Calculated Debye temperature and longitudinal speed of sound for crystals that contain fluorine

For 11 crystals that contain fluorine, the Debye temperature and longitudinal speed of sound were calculated with MACE-MPA-0 using MACE, and the results are collected in the table. No calculation was needed for the mean atomic mass, which followed from the formula.

| crystal | elastic Debye temperature (K) | mean atomic mass (u) | longitudinal speed of sound (km/s) |
|---|---|---|---|
| PbF2 (fluorite) | 229.79 | 81.7 | 3.572 |
| Cs2NaMoF6 (Fm-3m) | 266.87 | 49.9 | 3.831 |
| RbVF3 (cubic perovskite) | 413.19 | 38.7 | 5.392 |
| Sr2MnAlO5F (Pmmm) | 629.93 | 35.6 | 7.124 |
| ZrCoF6 (Fm-3m) | 371.83 | 33.0 | 6.029 |
| ZrNiF6 (Fm-3m) | 445.59 | 33.0 | 6.397 |
| MgZn2CoF8 (P-1) | 453.90 | 30.5 | 5.981 |
| KMnF3 (cubic perovskite) | 406.02 | 30.2 | 5.543 |
| MgMn3F8 (Immm) | 410.56 | 28.4 | 5.939 |
| NaMnF3 (cubic perovskite) | 397.40 | 27.0 | 5.684 |
| Na2ClF (P4/mmm) | 345.49 | 25.1 | 4.766 |

The highest Debye temperature in the table was found for Sr2MnAlO5F (629.93 K), the lowest Debye temperature for PbF2 (229.79 K). The longitudinal speed of sound and the Debye temperature mostly rose together: crystals with a higher longitudinal speed of sound generally showed a higher Debye temperature.

The tendency did not hold for ZrCoF6 and RbVF3. Although the longitudinal speed of sound of ZrCoF6 was higher (6.029 km/s, compared with 5.392 km/s), its Debye temperature came out lower (371.83 K, compared with 413.19 K). Splitting the table gave a mean Debye temperature of 460.98 K for the 4 crystals that contain manganese and of 360.95 K for the rest.